# Calculated work function and density of states near the Fermi level of films that contain germanium

The table lists the work function and density of states near the Fermi level of 6 films that contain germanium, all calculated with WC in PySCF. All calculations start from structures previously relaxed with PBEsol.

```
crystal           crystal structure                    film  work function (eV)  DOS within 0.2 eV of the Fermi level (states/eV per atom)
TaGe2(0001)                       –  9 Å, Ge at the surface                4.43                                                      0.795
TaSiGe(0001)                      –  9 Å, Si at the surface                4.58                                                      0.760
WMoSi2Ge2(100)                 C2/m                   8.0 Å                4.48                                                      0.642
TaAlGe(0001)                      –  9 Å, Al at the surface                4.35                                                      0.624
HfTa2Si4Ge2(001)               C222                  13.4 Å                4.50                                                      0.474
TaGeAs(0001)                      –  9 Å, As at the surface                4.52                                                      0.411
```

Across this set, the work function does not follow the density of states near the Fermi level in any clear way. Among these crystals, TaGe2(0001) has the highest density of states near the Fermi level, at 0.795 states/eV per atom, while TaGeAs(0001) has the lowest, at 0.411 states/eV per atom.